Each row is one of 7 crystals that contain sodium, with its calculated band gap, Poisson's ratio and Young's modulus. The method was PBEsol, and the program was GPAW.

```
crystal             band gap (eV)  Poisson's ratio  Young's modulus (GPa)
NaMgF3 (Pnma)                 6.9           0.2557                    108
NaLiCu2Se2 (P4mm)             0.3           0.2842                     48
NaGa2TlTe4 (I422)             0.8           0.2590                     39
Na2PtH4 (I4/mmm)              2.0           0.2765                     34
NaTl3 (Cu3Au type)            0.0           0.3645                     24
Na2Tl (P6/mmm)                0.0           0.3059                     19
KNa (CsCl type)               0.0           0.3196                      6
```

Crystals with a larger band gap tend to have a lower Poisson's ratio. Compare Na2PtH4 with NaGa2TlTe4. The band gap is 2.0 eV for Na2PtH4 and 0.8 eV for NaGa2TlTe4. The Poisson's ratio is 0.2765 and 0.2590. So Na2PtH4 has the larger band gap and yet the higher Poisson's ratio.